Calculated volume per atom and density of states near the Fermi level of crystals that contain antimony

The table lists 17 crystals that contain antimony together with their volume per atom and density of states near the Fermi level. All values were calculated with AM05 in SIESTA 5.4.2.

\begin{tabular}{lrrr}
\hline
crystal & structure & volume per atom (Å³) & DOS within 0.2 eV of the Fermi level (states/eV per atom) \\
\hline
Ba4BiSb & I4mm & 42.400 & 0.517 \\
CaSbBr & Fdd2 & 30.774 & 0.361 \\
YSb & rock salt & 28.711 & 0.147 \\
SnSb & rock salt & 28.637 & 0.428 \\
SnSb2Te2S2 & I-4m2 & 27.837 & 0.385 \\
PbSbS2 & P6\_3/mmc & 27.578 & 0.339 \\
CuSbSe2 & P3m1 & 25.804 & 0.425 \\
InAgSb2 & C2/m & 24.676 & 0.444 \\
InAuSb2 & C2/m & 24.462 & 0.454 \\
PdBiSb & P-1 & 24.008 & 0.398 \\
CaCuSb & P6\_3/mmc & 22.801 & 0.097 \\
Cu3SbSe4 & I-42m & 22.736 & 0.390 \\
In2Ag2Sb & Cm & 21.922 & 0.367 \\
Ga2SbN & P3m1 & 19.203 & 0.343 \\
NiCuSb2 & P-3m1 & 18.053 & 0.385 \\
NiSb & NiAs type & 16.958 & 0.534 \\
InNi2Sb & Pmn2\_1 & 16.140 & 0.431 \\
\hline
\end{tabular}

The highest density of states near the Fermi level in the table belongs to NiSb, at 0.534 states/eV per atom. The lowest belongs to CaCuSb, at 0.097 states/eV per atom. Plotting the volume per atom against the density of states near the Fermi level would give a scattered picture. In this table the two show no clear connection. For SnSb and InNi2Sb, the density of states near the Fermi level is almost the same, at 0.428 states/eV per atom and 0.431 states/eV per atom. The volume per atom is clearly different. It is 28.637 Å³ for SnSb and 16.140 Å³ for InNi2Sb.